Below are formation energy and effective hole mass for 8 crystals of space group R3m that contain oxygen, as obtained from calculations with PBEsol in VASP.

```json
[
  {"crystal": "LiBrO3", "formation energy (eV/atom)": -0.67, "hole mass (mₑ)": 0.950},
  {"crystal": "Mg2Cd3O5", "formation energy (eV/atom)": -1.65, "hole mass (mₑ)": 0.452},
  {"crystal": "MgZn6O7", "formation energy (eV/atom)": -1.66, "hole mass (mₑ)": 0.513},
  {"crystal": "YCuSeO", "formation energy (eV/atom)": -1.82, "hole mass (mₑ)": 0.255},
  {"crystal": "WSiSn2O8", "formation energy (eV/atom)": -1.84, "hole mass (mₑ)": 3.193},
  {"crystal": "SnSiO3", "formation energy (eV/atom)": -1.91, "hole mass (mₑ)": 0.381},
  {"crystal": "Mg3Zn4O7", "formation energy (eV/atom)": -2.00, "hole mass (mₑ)": 0.819},
  {"crystal": "Mg4Zn3O7", "formation energy (eV/atom)": -2.21, "hole mass (mₑ)": 1.211}
]
```

Formation energy and effective hole mass show no consistent connection in these data. YCuSeO and WSiSn2O8 are nearly matched in formation energy, at −1.82 eV/atom and −1.84 eV/atom. Their effective hole mass values, 0.255 mₑ and 3.193 mₑ, are not. The largest effective hole mass in the table belongs to WSiSn2O8 (3.193 mₑ), the smallest to YCuSeO (0.255 mₑ).